## Calculated values of band gap on the k-point mesh, maximum atomic spin moment and volume per atom for crystals that contain lithium

The band gap on the k-point mesh, maximum atomic spin moment and volume per atom shown in the table for 6 crystals that contain lithium are not measured but computed, using PBE+U as implemented in VASP. Gaps under 0.1 eV are given as zero.

| crystal | gap on the k-point mesh (eV) | max. spin moment of an atom (μB) | volume per atom (Å³) |
|---|---|---|---|
| Li3TiCr3O8 (C2/m) | 2.51 | 2.9 | 9.95 |
| Li6Ti2CrF18 (P-3m1) | 2.08 | 2.0 | 11.06 |
| LiZrNiO4 (Pmc2_1) | 0.28 | 1.3 | 10.78 |
| LiEuIr (Pnma) | 0.00 | 6.7 | 20.56 |
| LiNi2Rh3O8 (Cm) | 0.00 | 1.8 | 11.03 |
| LiEu2Ga7 (P-4m2) | 0.00 | 6.7 | 21.20 |

A close similarity in volume per atom does not guarantee one in band gap on the k-point mesh. Li6Ti2CrF18 (11.06 Å³) and LiNi2Rh3O8 (11.03 Å³) are a case in point, with a band gap on the k-point mesh of 2.08 eV and 0.00 eV. On the whole, the volume per atom and the band gap on the k-point mesh move in opposite directions: where the volume per atom is larger, the band gap on the k-point mesh is mostly smaller, with some exceptions. Li6Ti2CrF18 and LiZrNiO4 run against this tendency. Li6Ti2CrF18 has the larger volume per atom (11.06 Å³ against 10.78 Å³), while its band gap on the k-point mesh of 2.08 eV is larger than the 0.28 eV of LiZrNiO4.